Calculated values (PET-OMat-S, UPET 0.3.1) of the surface energy and mean nearest-neighbour distance for 13 films with (10-10) faces follow.

```
crystal	crystal structure	film	surface energy (J/m²)	mean nearest-neighbour distance (Å)
MnTe(10-10)	NiAs type	11.0 Å	0.4	2.8050
RuRe(10-10)	R-3m	3.9 Å	2.9	2.5505
TiCrC2(10-10)	R-3m	4.3 Å	3.0	1.9398
Ti(10-10)	hcp	7.6 Å	1.8	2.8428
ZnS(10-10)	wurtzite	6.6 Å	0.4	2.2736
Ni2Cu7(10-10)	P-31m	15.0 Å	1.9	2.4825
InP(10-10)	NiAs type	6.7 Å	0.5	2.7497
CoPd(10-10)	R-3m	6.1 Å	1.6	2.4822
BeO(10-10)	wurtzite	4.7 Å	0.8	1.5155
Al2S3(10-10)	R-3c	5.2 Å	0.1	2.2057
SrAs(10-10)	P-62m	21.4 Å	0.7	2.8555
Ni(10-10)	hcp	6.4 Å	2.1	2.4137
NiS(10-10)	NiAs type	5.9 Å	0.4	2.3081
```

Surface energy does not follow mean nearest-neighbour distance in any clear way across these crystals. Of all entries, SrAs(10-10) has the largest mean nearest-neighbour distance, at 2.8555 Å, and BeO(10-10) the smallest, at 1.5155 Å.